LDA calculations in SIESTA gave the work function and density of states near the Fermi level listed here for 12 films with (110) faces. The structures were relaxed beforehand with r2SCAN, a different method.

| crystal | crystal structure | film | work function (eV) | DOS within 0.2 eV of the Fermi level (states/eV per atom) |
|---|---|---|---|---|
| HfTaB2(110) | P4/mmm | 4.7 Å | 4.928 | 0.555 |
| TaAlCo2(110) | Heusler | 8.3 Å | 4.573 | 0.908 |
| VWGe4(110) | C2/m | 12.2 Å | 4.939 | 0.574 |
| Ti4CO(110) | I4_1md | 9.9 Å | 2.711 | 1.108 |
| TiAlRu2(110) | P4/mmm | 6.4 Å | 4.626 | 0.879 |
| Ge3C2(110) | Imm2 | 4.9 Å | 4.684 | 0.337 |
| ZnNi(110) | P4/mmm | 9.4 Å | 4.481 | 0.482 |
| ScAg(110) | CsCl type | 14.4 Å | 3.277 | 1.054 |
| NbAlRu2(110) | P4/mmm | 6.5 Å | 4.666 | 0.800 |
| ZrAg5(110) | P4/mmm | 6.2 Å | 4.219 | 0.530 |
| Sc5NiAg4(110) | P4/mmm | 9.3 Å | 3.190 | 0.984 |
| NbAlCo2(110) | P4/mmm | 3.9 Å | 4.084 | 1.000 |

VWGe4(110) tops the table in work function with 4.939 eV, while Ti4CO(110) is at the bottom with 2.711 eV. A larger work function tends to go with a lower density of states near the Fermi level. Compare VWGe4(110) and ZnNi(110): the work function of VWGe4(110) is larger (4.939 eV against 4.481 eV), but its density of states near the Fermi level is higher (0.574 states/eV per atom against 0.482 states/eV per atom). Likewise, TiAlRu2(110) has a larger work function than ZrAg5(110) (4.626 eV against 4.219 eV), yet its density of states near the Fermi level is higher, at 0.879 states/eV per atom against 0.530 states/eV per atom. With 4.626 eV and 4.684 eV, TiAlRu2(110) and Ge3C2(110) are close in work function, while their density of states near the Fermi level is clearly apart (0.879 states/eV per atom and 0.337 states/eV per atom).